Below are the ionisation energy, electron affinity and band gap of 9 films with (0001) faces. The calculations used RPBE as implemented in GPAW 26.7.0. Structure relaxation was done separately, with PBE, before these runs.

```
crystal           crystal structure                    film  ionisation energy (eV)  electron affinity (eV)  band gap (eV)
CaMg2Sb2(0001)                P-3m1                   7.6 Å                   4.009                     2.5           1.53
SiSn(0001)                    P-6m2         7.0 Å, H-capped                   4.402                     3.9           0.54
Ge15Sb2N18(0001)                  –  8 Å, Sb at the surface                   4.824                     4.1           0.76
Sn(0001)                   P6_3/mmc         3.8 Å, H-capped                   4.799                     4.2           0.59
Ge15As2N18(0001)                  –  8 Å, As at the surface                   5.207                     4.3           0.89
Si3N4(0001)                  P6_3/m                   4.4 Å                   5.583                     4.4           1.21
Ge15P2N18(0001)                   –   8 Å, P at the surface                   5.440                     4.5           0.95
In2O3(0001)                    R-3c                   9.8 Å                   6.359                     4.9           1.42
Ge3N4(0001)                       –   8 Å, N at the surface                   5.646                     5.0           0.69
```

- The band gap is largest for CaMg2Sb2(0001), at 1.53 eV, and smallest for SiSn(0001), at 0.54 eV.
- In this table the ionisation energy and the band gap show no clear relation.
- Similar ionisation energies do not guarantee similar band gaps: Si3N4(0001) has 5.583 eV and 1.21 eV, Ge3N4(0001) has 5.646 eV and 0.69 eV.